**Crystals of space group I4_1/amd and their formation energy and band gap**

For this table we took 11 crystals of space group I4_1/amd and ran r2SCAN calculations in GPAW to get their formation energy and band gap. The mean atomic mass was simply worked out from each formula and was not part of the calculated results.

| crystal | mean atomic mass (u) | formation energy (eV/atom) | band gap (eV) |
|---|---|---|---|
| NbWSi4 | 65 | -0.369 | 0.00 |
| InCuSe2 | 84 | -0.358 | 0.00 |
| TaMo | 138 | -0.088 | 0.00 |
| ZrSe2 | 83 | -1.443 | 0.22 |
| YVS4 | 45 | -1.473 | 0.83 |
| MgHfN2 | 58 | -1.678 | 1.23 |
| HfZnN2 | 68 | -1.107 | 1.46 |
| SrCu2O2 | 49 | -1.499 | 2.09 |
| BaAg2O2 | 77 | -1.248 | 2.16 |
| CaCrO4 | 26 | -2.504 | 2.48 |
| YAsO4 | 38 | -2.598 | 4.79 |

On the whole, formation energy and band gap pulled in opposite directions here. Where the formation energy was higher, the band gap was mostly smaller. BaAg2O2 and MgHfN2 were among the cases that broke the trend. With -1.248 eV/atom, BaAg2O2 had a formation energy that was higher than the -1.678 eV/atom of MgHfN2, and still its band gap of 2.16 eV was larger than the 1.23 eV of MgHfN2. The 4 crystals that contain oxygen had a mean band gap of 2.88 eV, compared with 0.53 eV for the others.